### Computed values of volume per atom and density for crystals of two elements

Calculations with BP86+D3(BJ) in GPAW 26.7.0 gave the volume per atom and density of 8 crystals of two elements, which are collected in this table. No calculation was needed for the mean atomic mass, which followed from the formula.

```
crystal    structure  mean atomic mass (u)  volume per atom (Å³)  density (g/cm³)
TiSe2      CdI2 type                  68.6                 18.97              6.0
GaAs        wurtzite                  72.3                 22.24              5.4
HfS2       CdI2 type                  80.9                 20.01              6.7
ZnS         wurtzite                  48.7                 18.68              4.3
MoS2        P6_3/mmc                  53.4                 16.15              5.5
SbAs             R3m                  98.3                 23.73              6.9
CoO      zinc blende                  37.5                 10.34              6.0
GaN         wurtzite                  41.9                 11.67              6.0
```

No crystal in the table had a volume per atom above that of SbAs, which was 23.73 Å³, or below that of CoO, which was 10.34 Å³. Crystals with a higher mean atomic mass mostly had a larger volume per atom as well. The tendency did not hold for HfS2 and GaAs. HfS2 had a mean atomic mass of 80.9 u and a volume per atom of 20.01 Å³, while GaAs had 72.3 u and 22.24 Å³, so the higher mean atomic mass came with the smaller volume per atom.